Calculated volume per atom and density for crystals that contain arsenic

The following table covers 13 crystals that contain arsenic and gives their volume per atom and density as calculated with PBE in the unnamed plane-wave code. The calculations do not produce the mean atomic mass. The formula determines it.

```
crystal      structure  volume per atom (Å³)  mean atomic mass (u)  density (g/cm³)
BeAs3         P6_3/mmc                  25.9                    58             3.75
Mo2As             Pnnm                  18.4                    89             8.04
Si3As2            Cmmm                  22.8                    47             3.42
In3As       Cu3Au type                  25.9                   105             6.73
Ga4As3N           Cmmm                  17.5                    65             6.14
BAs           P4_2/mnm                  14.7                    43             4.85
Ga2As3            R-3c                  23.0                    73             5.27
GaAs          wurtzite                  23.7                    72             5.07
MnAs       zinc blende                  22.8                    65             4.72
AlGa2As3          P3m1                  23.6                    65             4.58
Ga2InAs3        Cmc2_1                  25.5                    80             5.19
Sn2As            P-31m                  29.5                   104             5.85
Al3Ga2As5           P1                  23.6                    60             4.18
```

Crystals with a higher density mostly have a higher mean atomic mass as well. One exception is Ga4As3N compared with Ga2InAs3. Its density is higher (6.14 g/cm³ against 5.19 g/cm³), while its mean atomic mass is lower (65 u against 80 u). The crystal Ga2InAs3 is less dense than Ga4As3N even though its atoms are heavier. They take up more room, 25.5 Å³ per atom against 17.5 Å³, and since density is mean atomic mass divided by volume per atom, the extra room accounts for the difference. BAs also breaks the pattern. It has the higher density (4.85 g/cm³ against 4.18 g/cm³ for Al3Ga2As5), yet its mean atomic mass is lower (43 u against 60 u). The atoms of Al3Ga2As5 are heavier than those of BAs, yet Al3Ga2As5 has the lower density. Its volume per atom of 23.6 Å³ against 14.7 Å³ for BAs explains this, because density is mean atomic mass over volume per atom. At 8.04 g/cm³, the density of Mo2As is the highest in the set. Si3As2 has the lowest, 3.42 g/cm³.

Measured volumes are usually slightly smaller than those from PBE, so the densities from PBE are usually slightly too low.